We have now completed PBEsol calculations in VASP for 13 crystals that contain palladium, and the table below gives the resulting mean nearest-neighbour distance, formation energy and density for each of them.

```
crystal      structure  mean nearest-neighbour distance (Å)  formation energy (eV/atom)  density (g/cm³)
La9Pd5Pt            P1                               2.9562                     -0.6626            8.190
LaCdPd           P-62m                               2.9200                     -0.6693            8.596
MgPd3           I4/mmm                               2.7563                     -0.4518            9.539
Pd3Pt           I4/mmm                               2.7428                     -0.0152           14.608
CuPd2Sn           Pmm2                               2.7112                     -0.3746           10.833
Pd4Bi4Te3Se         R3                               2.7052                     -0.3610            9.970
CeAl3NiPd     P6_3/mmc                               2.6480                     -0.6745            6.387
Cu3AuPd2Sn6         R3                               2.6216                     -0.2633            9.331
ZrNb2PdSi4          Pm                               2.5101                     -0.5938            6.659
Co9Pd5            P3m1                               2.4903                      0.0868           10.421
Ti3Co2PdGe3       Amm2                               2.4440                     -0.6828            7.755
CoPd3Si4            Pm                               2.3526                     -0.6252            7.425
La4Pd3O10       I4/mmm                               2.1386                     -2.1505            7.665
```

Among these crystals, Pd3Pt has the highest density, at 14.608 g/cm³, while CeAl3NiPd has the lowest, at 6.387 g/cm³. On the whole, crystals with a higher density also tend to have a higher formation energy, although the trend is not without exceptions. This tendency does not hold everywhere. LaCdPd has a higher density than ZrNb2PdSi4 (8.596 g/cm³ against 6.659 g/cm³), yet its formation energy of -0.6693 eV/atom is lower than the -0.5938 eV/atom of ZrNb2PdSi4.

Whether each of these crystals can be prepared is not something the calculations can answer, and a number of them exist only on paper.